For 17 crystals that contain oxygen I computed band gap and mean nearest-neighbour distance at the PBEsol level in VASP 6.6.1. The table gives the values.

| crystal | structure | band gap (eV) | mean nearest-neighbour distance (Å) |
|---|---|---|---|
| AlPO4 | Pnma | 5.46 | 1.58 |
| BaCO3 | P6_3/mmc | 3.78 | 1.59 |
| Li2Ga2SO3 | Pc | 2.99 | 1.94 |
| ZrHfTi2O8 | P2_1 | 2.75 | 1.95 |
| La4C4S3O | Cm | 1.85 | 2.15 |
| W3SeO12 | R-3 | 1.81 | 1.85 |
| Zr2SiGeO8 | P2/m | 1.41 | 1.90 |
| Mg2Pd3O8 | P6_3mc | 0.78 | 1.98 |
| Zn2GePbO6 | R3 | 0.32 | 1.96 |
| Pb6O | P-31c | 0.00 | 2.53 |
| TiRu2PbO6 | R3 | 0.00 | 2.02 |
| Lu2TiCoO6 | Fm-3m | 0.00 | 2.02 |
| Mn3AlAuO8 | Cm | 0.00 | 1.87 |
| NbPb2O4 | I4/mmm | 0.00 | 2.13 |
| CaCuO2 | Cmcm | 0.00 | 1.99 |
| Ba2InBiO6 | Fm-3m | 0.00 | 2.28 |
| CoNi5O6 | P-3m1 | 0.00 | 2.06 |

Of all the crystals, Pb6O has the largest mean nearest-neighbour distance, at 2.53 Å, and AlPO4 has the smallest, at 1.58 Å. As a rule, the band gap is smaller where the mean nearest-neighbour distance is larger, though not in every case. This does not hold for La4C4S3O and Mn3AlAuO8. Although La4C4S3O has the larger mean nearest-neighbour distance (2.15 Å against 1.87 Å), its band gap of 1.85 eV is larger than that of Mn3AlAuO8, 0.00 eV. I obtain almost equal mean nearest-neighbour distances for Li2Ga2SO3 and Zn2GePbO6, 1.94 Å and 1.96 Å, yet a band gap of 2.99 eV for Li2Ga2SO3 and 0.32 eV for Zn2GePbO6.